**Worked example: estimated Vickers hardness and transverse speed of sound for crystals of space group Pm**

This exercise uses calculated data for 10 crystals of space group Pm. The table gives estimated Vickers hardness and transverse speed of sound, obtained with PET-MAD-S 1.6 in UPET 0.3.1. The mean atomic masses require no calculation. They are taken from the formulas.

```
crystal         estimated Vickers hardness (GPa)  mean atomic mass (u)  transverse speed of sound (km/s)
Si11Sn5                                        6                 56.41                              3.13
AlGa5As3PN2                                    8                 54.95                              3.21
Ga6Sb3As2P                                     6                 80.37                              2.63
AlIn5As5P                                      4                 83.89                              2.31
Al2GaIn2Sb3As2                                 4                 86.85                              2.33
In6SbAs5                                       3                 98.77                              2.03
AlGa5As3P2N                                    7                 56.36                              3.12
Al2In2Sb2AsP                                   4                 79.13                              2.39
Al2GaInN4                                     15                 36.82                              4.45
Al7Ga2InSb6As4                                 5                 73.67                              2.62
```

For Al2GaInN4 the transverse speed of sound is 4.45 km/s, the highest value in the table. For In6SbAs5 it is 2.03 km/s, the lowest value. Compare any two crystals in the table. In most cases, the one with the higher transverse speed of sound also has the higher estimated Vickers hardness. Si11Sn5 and AlGa5As3P2N run against this tendency. Although Si11Sn5 has the higher transverse speed of sound (3.13 km/s, compared with 3.12 km/s for AlGa5As3P2N), its estimated Vickers hardness of 6 GPa is lower than the 7 GPa of AlGa5As3P2N.